Formation energy, net spin moment per atom and volume per atom across crystals that contain phosphorus

Here we turn to 20 crystals that contain phosphorus. Their formation energy, net spin moment per atom and volume per atom, as calculated with PBE+U in VASP 6.6.1, are listed in the table that follows. The mean atomic mass in the table is not a result of the calculations but follows directly from the formula.

| crystal | structure | mean atomic mass (u) | formation energy (eV/atom) | net moment per atom (μB) | volume per atom (Å³) |
|---|---|---|---|---|---|
| EuPd3P | P4/nmm | 100.4 | -0.80 | 1.4 | 18.8 |
| Mn2CrPO7 | Cm | 27.7 | -2.29 | 1.0 | 12.0 |
| CaCr2P2O8 | R-3 | 25.7 | -2.55 | 0.6 | 11.6 |
| EuAg8P4 | I4/m | 87.6 | 0.01 | 0.5 | 19.7 |
| MnZnPO5 | C2/c | 28.9 | -2.29 | 0.5 | 11.8 |
| EuIr9P5 | P6_3/mmc | 135.8 | -0.39 | 0.5 | 16.6 |
| FeP2F12 | I-42d | 23.1 | -2.84 | 0.3 | 13.5 |
| BaNiP2O7 | P-1 | 33.6 | -2.76 | 0.2 | 13.5 |
| NiSnP2O8 | Pmc2_1 | 30.6 | -2.31 | 0.2 | 12.1 |
| Cr2NiP2O10 | P2_1/c | 25.6 | -2.26 | 0.1 | 11.4 |
| RbFe2P6O18 | P-1 | 24.9 | -2.53 | 0.0 | 14.9 |
| RbV3P5O19 | P1 | 24.9 | -2.66 | 0.0 | 14.5 |
| GdMgP2 | I4_1/amd | 60.9 | -0.72 | 0.0 | 20.3 |
| Mn2CoPO7 | Cm | 28.3 | -2.03 | 0.0 | 11.7 |
| CsMnPO4 | Pnma | 40.4 | -2.60 | 0.0 | 18.9 |
| LiCrPO4 | Pnma | 22.0 | -2.57 | 0.0 | 11.1 |
| Gd2ZnP3 | Pnma | 78.8 | -0.99 | 0.0 | 20.9 |
| CdNi2P2O8 | Fddd | 32.3 | -2.07 | 0.0 | 12.1 |
| CoRu2P2O10 | P2_1/c | 32.2 | -1.96 | 0.0 | 11.8 |
| CoAg2P2O7 | C2/c | 37.4 | -1.92 | 0.0 | 14.6 |

In most cases, a crystal with a higher mean atomic mass also has a larger volume per atom, though this should be read as a tendency rather than a strict rule. Looking closely, CoRu2P2O10 and RbFe2P6O18 do not fit the pattern. The mean atomic mass is 32.2 u for CoRu2P2O10 and 24.9 u for RbFe2P6O18, while the volume per atom is 11.8 Å³ for CoRu2P2O10 and 14.9 Å³ for RbFe2P6O18, so the volume per atom of CoRu2P2O10 is smaller. Another case of this kind is Mn2CoPO7 set beside FeP2F12: the mean atomic mass of Mn2CoPO7 is higher (28.3 u versus 23.1 u), whereas its volume per atom is smaller, 11.7 Å³ against 13.5 Å³ for FeP2F12. If we separate out the 14 crystals that contain oxygen, their mean volume per atom comes to 13.0 Å³, compared with 18.3 Å³ for the others. Of the crystals in the table, Gd2ZnP3 has the largest volume per atom, 20.9 Å³, and LiCrPO4 the smallest, 11.1 Å³.